Calculated outward shift of the neighbours and gap between filled and empty levels for point defects in crystals that contain zinc

This table lists the outward shift of the neighbours and gap between filled and empty levels of 9 point defects in crystals that contain zinc, as calculated with r2SCAN+rVV10 in the unnamed code.

| crystal | crystal structure | defect | mean outward shift of neighbours (Å) | gap between filled and empty levels (eV) |
|---|---|---|---|---|
| ZnHgSeS | P3m1 | Zn vacancy (next to 3 S and 1 Se), cell of 31 atoms | −0.013 | 0.000 |
| Zn4SeS3 | P3m1 | S vacancy (site 1 of 3), cell of 31 atoms | −0.238 | 1.597 |
| MgZn2Te3 | Imm2 | Mg vacancy, cell of 29 atoms | −0.224 | 0.000 |
| Zn3Te2Se | I-4m2 | Te-on-Se antisite, cell of 30 atoms | 0.140 | 1.710 |
| Mg2ZnCdO4 | P4/mmm | O vacancy (next to 2 Cd and 4 Mg), cell of 31 atoms | −0.087 | 1.759 |
| MgZn2Cd2Te5 | R3m | Te vacancy (next to 1 Mg and 3 Zn), cell of 29 atoms | −0.306 | 1.372 |
| ZnCdSeS | Pmm2 | Zn-on-Cd antisite, +0.75% biaxial strain in the (100) plane, cell of 32 atoms | −0.158 | 1.407 |
| MgZn2O3 | Cm | O vacancy (site 2 of 6), cell of 35 atoms | −0.137 | 2.306 |
| ZnCdTeSe | Cm | Cd-on-Te antisite (site 2 of 3), cell of 24 atoms | −0.074 | 0.000 |

For this set of crystals, outward shift of the neighbours and gap between filled and empty levels vary without any clear connection. The 5 crystals that contain selenium have a mean outward shift of the neighbours of −0.069 Å, the others one of −0.189 Å.